## Computed density, formation energy and volume per atom across crystals that contain molybdenum

Here you will find 9 crystals that contain molybdenum together with their density, formation energy and volume per atom. Every value comes from a MACE-MPA-0 calculation run in MACE 0.3.16.

```
crystal   structure  density (g/cm³)  formation energy (eV/atom)  volume per atom (Å³)
Hf2Mo2CN       Cmmm           11.176                     −0.7036                14.237
VMoB4          Pmmm            6.346                     −0.5233                 8.292
TaMoCN       P4/mmm           11.943                     −0.4793                10.529
MoN           P-62m            8.387                     −0.2571                10.886
Ir6MoSi6     P6/mmm           12.624                     −0.2377                14.345
IrMo           R-3m           15.944                     −0.1011                15.006
TaWMo          Fmm2           15.319                     −0.0866                16.647
MnMo      CsCl type            9.466                      0.1052                13.234
RuW3Mo2        Amm2           15.066                      0.1076                15.514
```

Among the crystals in the table, RuW3Mo2 has the highest formation energy at 0.1076 eV/atom, and Hf2Mo2CN has the lowest at −0.7036 eV/atom. There is a general trend in the table for the volume per atom to be larger where the formation energy is higher. The trend does not hold for TaMoCN and Hf2Mo2CN. TaMoCN has a higher formation energy than Hf2Mo2CN (−0.4793 eV/atom and −0.7036 eV/atom). Its volume per atom of 10.529 Å³ is still smaller than the 14.237 Å³ of Hf2Mo2CN. MnMo likewise does not follow the tendency when set against Ir6MoSi6. With 0.1052 eV/atom, its formation energy is higher than the −0.2377 eV/atom of Ir6MoSi6, while its volume per atom is smaller, at 13.234 Å³ compared with 14.345 Å³. Of the crystals in the table, 3 contain nitrogen. Their mean formation energy is −0.4800 eV/atom, while the rest average −0.1226 eV/atom.